## Crystals of space group Pmc2_1 that contain nitrogen: mean nearest-neighbour distance, lattice parameter b and lattice parameter c

This table reports calculated mean nearest-neighbour distance, lattice parameter b and lattice parameter c for 7 crystals of space group Pmc2_1 that contain nitrogen. The calculations were made with PBE in CP2K.

```
crystal	mean nearest-neighbour distance (Å)	b (Å)	c (Å)
TaWN2	2.2001	5.80	5.03
Ga2PN	2.0966	6.18	5.82
Al2PN	2.0375	6.08	5.65
GaInN2	2.0312	5.94	5.54
InAlN2	1.9766	5.83	5.44
AlBPN	1.7869	5.75	5.05
B2PN	1.7010	5.05	4.79
```

The table shows a general trend of larger lattice parameters c in crystals with larger lattice parameters b. TaWN2 does not fit this tendency: its lattice parameter b is larger than that of AlBPN (5.80 Å against 5.75 Å), yet its lattice parameter c is smaller (5.03 Å against 5.05 Å).